Table of lattice parameter c, volume per atom and minimum direct gap for crystals of space group P2_1 that contain oxygen

Below are 6 crystals of space group P2_1 that contain oxygen with their lattice parameter c, volume per atom and minimum direct gap, each calculated with PBEsol using CP2K.

```
crystal   c (Å)  volume per atom (Å³)  minimum direct gap (eV)
SnSiO4   7.5269                 17.49                    2.836
YTaO4    5.3190                 11.64                    3.295
ZrNbNO3  5.2816                 11.22                    2.567
HfNbNO3  5.2490                 10.99                    2.555
ZrTiO4   5.1090                 10.25                    2.724
TiNbNO3  5.1132                 10.17                    2.179
```

The lattice parameter c is largest for SnSiO4 (7.5269 Å) and smallest for ZrTiO4 (5.1090 Å). Lattice parameter c and volume per atom mostly rise together here.

Compare TiNbNO3 and ZrTiO4: the lattice parameter c is 5.1132 Å against 5.1090 Å, the volume per atom 10.17 Å³ against 10.25 Å³, so TiNbNO3 combines a larger lattice parameter c with a volume per atom that is smaller. The lattice parameter c shows no steady direction in the series TiNbNO3 5.1132 Å, ZrNbNO3 5.2816 Å, HfNbNO3 5.2490 Å, where one element moves down a group.